**Films with (001) faces and their calculated density of states near the Fermi level and work function**

For 9 films with (001) faces, I computed the density of states near the Fermi level and work function with GPAW at the r2SCAN level, and the results are collected in the following table. The geometry of each crystal comes from a prior relaxation with PBE.

| crystal | crystal structure | film | DOS within 0.2 eV of the Fermi level (states/eV per atom) | work function (eV) |
|---|---|---|---|---|
| Mo3Ge4As2(001) | – | 12 Å, As at the surface | 0.76 | 4.824 |
| Mo(001) | bcc | 9.5 Å | 0.91 | 3.773 |
| WSi2(001) | I4/mmm | 15.7 Å | 0.27 | 4.604 |
| Hf2Nb3C5(001) | – | 11 Å, Hf at the surface | 0.27 | 3.291 |
| Au(001) | fcc | 8.3 Å | 0.29 | 5.053 |
| HfN(001) | rock salt | 6.8 Å | 0.32 | 2.248 |
| NbC(001) | rock salt | 11.2 Å | 0.35 | 3.644 |
| Ta2NbGe6(001) | C222 | 20.4 Å | 0.53 | 4.451 |
| S(001) | Cmmm | 15.5 Å | 0.50 | 6.066 |

Sorting the crystals by density of states near the Fermi level does not bring their work functions into any recognizable pattern.